## Distance to the site's neighbours and change in volume per atom of magnesium-doped crystals

Below, the distance to the site's neighbours and change in volume per atom of 9 magnesium-doped crystals are shown. These values were obtained from PBEsol calculations in VASP 6.6.1.

\begin{tabular}{lrrrr}
\hline
crystal & crystal structure & defect & mean distance to neighbours (Å) & change in volume (\%) \\
\hline
InCuO2 & P6\_3/mmc & Mg-doped, cell of 32 atoms & 1.880 & 1.466 \\
AlN & zinc blende & Mg-doped, cell of 32 atoms & 2.039 & 1.478 \\
YSc4N5 & C2/m & Mg-doped, cell of 30 atoms & 2.312 & -0.146 \\
AlNi & CsCl type & Mg-doped, cell of 32 atoms & 2.545 & 0.890 \\
Si3Ge2Sn & P3m1 & Mg-doped, cell of 24 atoms & 2.568 & -0.794 \\
Ga3SbAsP & Imm2 & Mg-doped, cell of 30 atoms & 2.620 & 0.844 \\
In3SbAs2 & Cm & Mg-doped, cell of 24 atoms & 2.684 & -0.727 \\
AuSn & NiAs type & Mg-doped, cell of 32 atoms & 2.830 & -0.876 \\
Ta & bcc & Mg-doped, cell of 32 atoms & 2.882 & 0.170 \\
\hline
\end{tabular}

Crystals with a larger distance to the site's neighbours mostly have a smaller change in volume per atom. This is a tendency, not a strict rule. Mg-doped Ta is an exception. Its distance to the site's neighbours is larger than that of Mg-doped Si3Ge2Sn (2.882 Å against 2.568 Å). Yet its change in volume per atom, 0.170 %, is larger than that of Mg-doped Si3Ge2Sn, −0.794 %. The same kind of deviation is also seen when Mg-doped Ga3SbAsP is compared with Mg-doped YSc4N5. A larger distance to the site's neighbours is computed for Mg-doped Ga3SbAsP (2.620 Å against 2.312 Å). Even so, a larger change in volume per atom is computed for Mg-doped Ga3SbAsP (0.844 %) than for Mg-doped YSc4N5 (−0.146 %). Of all entries, the change in volume per atom of Mg-doped AlN is largest (1.478 %). That of Mg-doped AuSn is smallest (−0.876 %).